### Films that contain tantalum: surface energy and work function

For 13 films that contain tantalum, surface energy and work function were calculated with PBE using VASP. The results are given below.

| crystal | crystal structure | film | surface energy (J/m²) | work function (eV) |
|---|---|---|---|---|
| TiTaSi4(010) | Amm2 | 3.6 Å | 1.968 | 4.67 |
| TiTa3NbC5(010) | Imm2 | 6.7 Å | 1.515 | 3.51 |
| TaNb2C3(001) | I4/mmm | 20.2 Å | 1.449 | 3.62 |
| TaWMo(11-20) | P3m1 | 6.8 Å | 2.990 | 4.69 |
| TaNb5P6(010) | Imm2 | 10.0 Å | 2.626 | 4.61 |
| TaWSi4(100) | C2/m | 16.0 Å | 2.174 | 4.31 |
| Ta3Si4Ge2(001) | C222 | 6.7 Å | 2.359 | 4.25 |
| ZrTa2C3(010) | Immm | 6.8 Å | 1.469 | 3.33 |
| Ta2Si(101) | I4/mcm | 5.9 Å | 2.575 | 3.91 |
| Sr2LaTaAs4(100) | C2/m | 7.1 Å | 1.079 | 2.02 |
| LiZrTa(10-10) | P6_3/mmc | 16.5 Å | 1.255 | 3.39 |
| TaB(001) | rock salt | 13.8 Å | 2.150 | 4.86 |
| Ta2W(110) | P4/mmm | 9.2 Å | 2.627 | 4.72 |

A larger work function mostly goes with a higher surface energy in this table. Compared with Ta2Si(101), TiTaSi4(010) has a larger work function (4.67 eV against 3.91 eV) but a lower surface energy (1.968 J/m² against 2.575 J/m²), contrary to the tendency. TaB(001) has the largest work function, at 4.86 eV. Sr2LaTaAs4(100) has the smallest, at 2.02 eV.